Table of mean nearest-neighbour distance, shear modulus, longitudinal speed of sound and Debye temperature for crystals that contain bismuth

The table below lists the mean nearest-neighbour distance, shear modulus, longitudinal speed of sound and Debye temperature of 9 crystals that contain bismuth, all calculated with WC in SIESTA.

\begin{tabular}{lrrrrr}
\hline
crystal & structure & mean nearest-neighbour distance (Å) & shear modulus (GPa) & longitudinal speed of sound (km/s) & elastic Debye temperature (K) \\
\hline
K2TaBiO6 & Fm-3m & 2.1741 & 97 & 6.2 & 519.22 \\
AlFeBi2O6 & R3 & 2.0222 & 68 & 5.2 & 414.21 \\
Ba2BiSbCl2O4 & Amm2 & 2.4633 & 22 & 3.6 & 233.77 \\
CaMg2Bi2 & P-3m1 & 3.0088 & 24 & 3.6 & 221.88 \\
BaAgBi & P6\_3/mmc & 3.1233 & 26 & 3.1 & 189.81 \\
AlGaBi2 & P3m1 & 2.7597 & 21 & 3.3 & 188.04 \\
In2BiAs & P-4m2 & 2.7483 & 18 & 3.3 & 174.30 \\
Si3Bi4 & P-43m & 2.7356 & 18 & 3.1 & 167.79 \\
Cs2AgBiBr6 & Fm-3m & 3.0118 & 10 & 2.9 & 144.19 \\
\hline
\end{tabular}

The largest mean nearest-neighbour distance in the table belongs to BaAgBi (3.1233 Å), while AlFeBi2O6 has the smallest (2.0222 Å). The longitudinal speed of sound and the mean nearest-neighbour distance tend to move in opposite directions: most crystals with a higher longitudinal speed of sound have a smaller mean nearest-neighbour distance. A case that does not fit is that of CaMg2Bi2 and Si3Bi4. The longitudinal speed of sound is 3.6 km/s for CaMg2Bi2 and 3.1 km/s for Si3Bi4, and the mean nearest-neighbour distance is 3.0088 Å and 2.7356 Å, so the crystal with the higher longitudinal speed of sound here has the larger mean nearest-neighbour distance.